# Crystals of space group P31m and their calculated formation energy and mean nearest-neighbour distance

What you see in the table are the formation energy and mean nearest-neighbour distance of 10 crystals of space group P31m, calculated with PET-OMAD-S using UPET. Unlike the other columns, the mean atomic mass is fixed by the formula alone.

| crystal | formation energy (eV/atom) | mean atomic mass (u) | mean nearest-neighbour distance (Å) |
|---|---|---|---|
| Ca6P3Br2Cl | -1.62 | 44 | 2.8019 |
| Ca6As3Br2Cl | -1.61 | 55 | 2.8449 |
| Ca6Sb3Br2Cl | -1.45 | 67 | 2.9240 |
| Ca6Bi3Br2Cl | -1.34 | 89 | 2.9403 |
| Al5InN6 | -1.23 | 28 | 1.9092 |
| TaNbN | -1.08 | 96 | 2.1387 |
| Zn6TeS5 | -0.73 | 57 | 2.3432 |
| Zn5CdTe6 | -0.39 | 100 | 2.6427 |
| AlGa5As6 | -0.33 | 69 | 2.4511 |
| ZnHg5Te6 | -0.18 | 153 | 2.7426 |

In general, a higher formation energy comes with a higher mean atomic mass in this table, with some exceptions. Zn6TeS5 and Ca6Bi3Br2Cl go against the trend. Zn6TeS5 has the higher formation energy of the two (-0.73 eV/atom versus -1.34 eV/atom), but its mean atomic mass of 57 u is lower than the 89 u we get for Ca6Bi3Br2Cl. For the 4 crystals that contain calcium, the formation energy averages -1.51 eV/atom, compared with -0.66 eV/atom for the remaining ones. The formation energy increases steadily in Ca6P3Br2Cl -1.62 eV/atom, Ca6As3Br2Cl -1.61 eV/atom, Ca6Sb3Br2Cl -1.45 eV/atom, Ca6Bi3Br2Cl -1.34 eV/atom, where one element steps down its group in the periodic table. The formation energy spans from -1.62 eV/atom for Ca6P3Br2Cl up to -0.18 eV/atom for ZnHg5Te6.